The following table summarises the elastic constant C44, formation energy and bulk modulus of 9 crystals that contain beryllium, each calculated with PET-OMat-S+D3(BJ) as implemented in UPET.

| crystal | C44 (GPa) | formation energy (eV/atom) | bulk modulus (GPa) |
|---|---|---|---|
| Zn2BeS3 (R3m) | 33 | −0.919 | 81 |
| Zn3BeSeS3 (R3m) | 33 | −0.854 | 77 |
| Be3HgSeS3 (P3m1) | 37 | −0.719 | 79 |
| ZnBe3Te2S2 (R3m) | 38 | −0.595 | 72 |
| ZnBeTeSe (P3m1) | 25 | −0.503 | 62 |
| Be2PI (P3m1) | 6 | −0.250 | 42 |
| Be2AsI (P3m1) | 8 | −0.150 | 37 |
| Be2SbI (P3m1) | 15 | 0.100 | 30 |
| Be2BiI (P3m1) | 14 | 0.281 | 25 |

Of all entries, ZnBe3Te2S2 shows the highest elastic constant C44, at 38 GPa, while Be2PI shows the lowest elastic constant C44, at 6 GPa. Looking down the table, one sees that the elastic constant C44 mostly follows the bulk modulus: crystals with a higher bulk modulus usually have a higher elastic constant C44. Zn2BeS3 is an exception to this trend: its bulk modulus is higher than that of ZnBe3Te2S2 (81 GPa against 72 GPa), yet its elastic constant C44 is lower (33 GPa against 38 GPa). The 4 crystals that contain iodine have a mean elastic constant C44 of 11 GPa, compared with 33 GPa for the remaining crystals. Consider Be2PI 6 GPa, Be2AsI 8 GPa, Be2SbI 15 GPa, Be2BiI 14 GPa. Here one element is exchanged for the one below it in the same group, but the elastic constant C44 does not follow a single direction.